Below are the ionisation energy and minimum direct gap of 19 films with (110) faces, each obtained from a PBE calculation in GPAW 26.7.0. Geometries come from an earlier relaxation with PBEsol.

```
crystal	crystal structure	film	ionisation energy (eV)	minimum direct gap (eV)
Na2PS3(110)	C2/m	16.7 Å	4.98	3.10
HgTe(110)	zinc blende	6.9 Å	4.84	0.81
Li2GeO3(110)	Cmc2_1	4.8 Å	5.91	3.46
ZrHfO4(110)	I4_1/a	7.1 Å	5.77	3.61
MgF2(110)	rutile	6.5 Å	9.11	6.15
InAlN2(110)	I-42d	8.3 Å	5.22	1.02
SiSn(110)	zinc blende	10.6 Å, H-capped	4.52	1.10
NaBr(110)	rock salt	12.5 Å	5.97	3.70
SnC(110)	zinc blende	8.9 Å, H-capped	4.46	1.99
InN(110)	zinc blende	7.1 Å	5.26	0.67
SiO2(110)	rutile	14.8 Å	7.76	3.80
GaAs(110)	zinc blende	22.0 Å	4.79	0.80
BeTe(110)	zinc blende	13.9 Å	5.20	2.16
SiC(110)	zinc blende	9.2 Å, H-capped	5.11	2.01
GaP(110)	–	10 Å, P at the surface	5.29	1.67
ZrO2(110)	I4_1/amd	7.1 Å	5.86	3.25
ZrTiO4(110)	Pmc2_1	7.1 Å	7.45	3.39
HfTiO4(110)	Pmc2_1	3.6 Å	7.32	3.72
LiAgTe(110)	half-Heusler	6.9 Å	4.30	1.43
```

- A higher ionisation energy mostly goes with a larger minimum direct gap in this table.
- Compare InN(110) and SnC(110): ionisation energy 5.26 eV against 4.46 eV, minimum direct gap 0.67 eV against 1.99 eV. Despite the higher ionisation energy, InN(110) has the smaller minimum direct gap.
- The 6 crystals that contain oxygen have a mean ionisation energy of 6.68 eV, the others one of 5.31 eV.